Each row holds one of 9 crystals that contain lutetium. The columns give mean nearest-neighbour distance and band gap. The values come from calculations with PBE+D3 in CP2K 2026.2.

```
crystal,structure,mean nearest-neighbour distance (Å),band gap (eV)
LuS,NiAs type,2.695,0.0
LuIn3,Cu3Au type,3.233,0.0
LuTe,rock salt,3.006,0.0
LaLuSn6,P4/mmm,3.307,0.0
LuGaIn2O6,R3,2.077,1.9
Lu2GaInO6,R3,2.088,2.5
Lu3GaO6,R3,2.096,3.7
LuPO4,I4_1/amd,1.676,5.9
LuF3,P-3m1,2.225,6.9
```

Where the band gap is larger, the mean nearest-neighbour distance is usually smaller. The tendency fails for LuF3 and LuGaIn2O6. The band gap is 6.9 eV for LuF3 and 1.9 eV for LuGaIn2O6. The mean nearest-neighbour distance is 2.225 Å for LuF3 and 2.077 Å for LuGaIn2O6, so that of LuF3 is larger.